We calculate the formation energy, density and mean nearest-neighbour distance of 13 crystals that contain germanium with optB86b-vdW, using VASP, and collect the results in the table below.

```json
[
  {"crystal": "GeBi2Te2Se2 (I-4m2)", "formation energy (eV/atom)": -0.1246, "density (g/cm³)": 6.89, "mean nearest-neighbour distance (Å)": 2.970},
  {"crystal": "GeSb2Se4 (R3m)", "formation energy (eV/atom)": -0.2631, "density (g/cm³)": 5.78, "mean nearest-neighbour distance (Å)": 2.793},
  {"crystal": "InNi4Ge3 (Im-3m)", "formation energy (eV/atom)": -0.0515, "density (g/cm³)": 8.69, "mean nearest-neighbour distance (Å)": 2.602},
  {"crystal": "SiGe2Pb (P-4m2)", "formation energy (eV/atom)": 0.2431, "density (g/cm³)": 5.87, "mean nearest-neighbour distance (Å)": 2.541},
  {"crystal": "GeSn2C (P3m1)", "formation energy (eV/atom)": 0.5551, "density (g/cm³)": 6.17, "mean nearest-neighbour distance (Å)": 2.469},
  {"crystal": "NiIrGe2 (Pmc2_1)", "formation energy (eV/atom)": -0.3236, "density (g/cm³)": 11.11, "mean nearest-neighbour distance (Å)": 2.409},
  {"crystal": "Ni2SiGe (P2_1/m)", "formation energy (eV/atom)": -0.4105, "density (g/cm³)": 7.04, "mean nearest-neighbour distance (Å)": 2.308},
  {"crystal": "Co2SiGe (P2_1/m)", "formation energy (eV/atom)": -0.3721, "density (g/cm³)": 7.35, "mean nearest-neighbour distance (Å)": 2.295},
  {"crystal": "Si2Ge2SnC (P3m1)", "formation energy (eV/atom)": 0.2754, "density (g/cm³)": 5.03, "mean nearest-neighbour distance (Å)": 2.254},
  {"crystal": "Ba2GeSnO6 (P4/mmm)", "formation energy (eV/atom)": -2.4326, "density (g/cm³)": 7.01, "mean nearest-neighbour distance (Å)": 2.147},
  {"crystal": "TiGeO3 (cubic perovskite)", "formation energy (eV/atom)": -2.2367, "density (g/cm³)": 4.84, "mean nearest-neighbour distance (Å)": 2.093},
  {"crystal": "SiGePb2O8 (Cmm2)", "formation energy (eV/atom)": -1.5815, "density (g/cm³)": 7.77, "mean nearest-neighbour distance (Å)": 1.906},
  {"crystal": "MgSi2GeN4 (I-4)", "formation energy (eV/atom)": -0.7952, "density (g/cm³)": 3.77, "mean nearest-neighbour distance (Å)": 1.877}
]
```

With 2.970 Å, GeBi2Te2Se2 tops the table in mean nearest-neighbour distance, and MgSi2GeN4 comes last with 1.877 Å. Crystals with a larger mean nearest-neighbour distance tend to have a higher formation energy as well, although the trend is not strict. Compared with GeSn2C, GeBi2Te2Se2 has a larger mean nearest-neighbour distance (2.970 Å against 2.469 Å) but a lower formation energy (-0.1246 eV/atom against 0.5551 eV/atom), contrary to the trend.